**Table of transverse speed of sound, mean nearest-neighbour distance and shear modulus for crystals that contain silicon**

This exercise uses calculated data for 10 crystals that contain silicon. The table gives transverse speed of sound, mean nearest-neighbour distance and shear modulus, obtained with PET-OMAD-S in UPET 0.3.1.

| crystal | transverse speed of sound (km/s) | mean nearest-neighbour distance (Å) | shear modulus (GPa) |
|---|---|---|---|
| Si3GeO8 (Pmmm) | 6.205 | 1.786 | 184.0 |
| Ru4Si3C (R3) | 3.272 | 2.185 | 90.2 |
| Nb2SiC (P4/mmm) | 3.644 | 2.393 | 90.0 |
| NbVSi (P3m1) | 2.323 | 2.453 | 33.0 |
| SiAs2 (Pa-3) | 3.132 | 2.456 | 52.9 |
| TiPtSi (Pnma) | 2.947 | 2.461 | 89.6 |
| Si5Sn3 (P-43m) | 2.744 | 2.465 | 31.0 |
| Ti4PdPt3SiSn3 (R3m) | 2.473 | 2.579 | 57.5 |
| Sc3GaSi (Pm-3m) | 3.467 | 2.659 | 39.2 |
| SiSn (rock salt) | 2.253 | 2.787 | 28.6 |

For SiSn the mean nearest-neighbour distance is 2.787 Å, the largest value in the table. For Si3GeO8 it is 1.786 Å, the smallest value. Next we compare the shear modulus with the mean nearest-neighbour distance. Crystals with a higher shear modulus mostly have a smaller mean nearest-neighbour distance. Ti4PdPt3SiSn3 and NbVSi run against this tendency. Although Ti4PdPt3SiSn3 has the higher shear modulus (57.5 GPa, compared with 33.0 GPa for NbVSi), its mean nearest-neighbour distance of 2.579 Å is larger than the 2.453 Å of NbVSi.